# Fermi velocity, mean nearest-neighbour distance and density of crystals that contain sulfur

For 8 crystals that contain sulfur we calculated the Fermi velocity, mean nearest-neighbour distance and density with r2SCAN+D3(BJ)-ATM in the unnamed code, and the results are gathered in the table below.

| crystal | structure | mean Fermi velocity (×10⁵ m/s) | mean nearest-neighbour distance (Å) | density (g/cm³) |
|---|---|---|---|---|
| GaS | NiAs type | 8.7 | 2.62 | 4.75 |
| NbS | NiAs type | 5.6 | 2.52 | 6.72 |
| Ta2SeS | P-6m2 | 5.6 | 2.52 | 12.09 |
| Nb2SeS | P-6m2 | 4.8 | 2.54 | 7.45 |
| NaMoSO | R3m | 4.7 | 2.27 | 5.15 |
| GaS | zinc blende | 3.9 | 2.51 | 3.46 |
| V2SeS | P-6m2 | 3.0 | 2.40 | 6.24 |
| Ti2SeS | P-6m2 | 2.4 | 2.50 | 5.46 |

GaS (NiAs type) shows the highest Fermi velocity in this set, 8.7 ×10⁵ m/s, and Ti2SeS the lowest, 2.4 ×10⁵ m/s. There is a general tendency for the Fermi velocity to be higher in crystals whose mean nearest-neighbour distance is larger, with some exceptions. The tendency does not hold for Ti2SeS and NaMoSO. Although the mean nearest-neighbour distance of Ti2SeS is larger (2.50 Å against 2.27 Å), its Fermi velocity is lower than that of NaMoSO (2.4 ×10⁵ m/s against 4.7 ×10⁵ m/s). A clean trend appears in the series V2SeS 3.0 ×10⁵ m/s, Nb2SeS 4.8 ×10⁵ m/s, Ta2SeS 5.6 ×10⁵ m/s: as one element is exchanged for the next one down its group, the Fermi velocity goes up at each step. For the 4 crystals that contain selenium, the Fermi velocity averages 3.9 ×10⁵ m/s, whereas the other crystals come to 5.7 ×10⁵ m/s on average.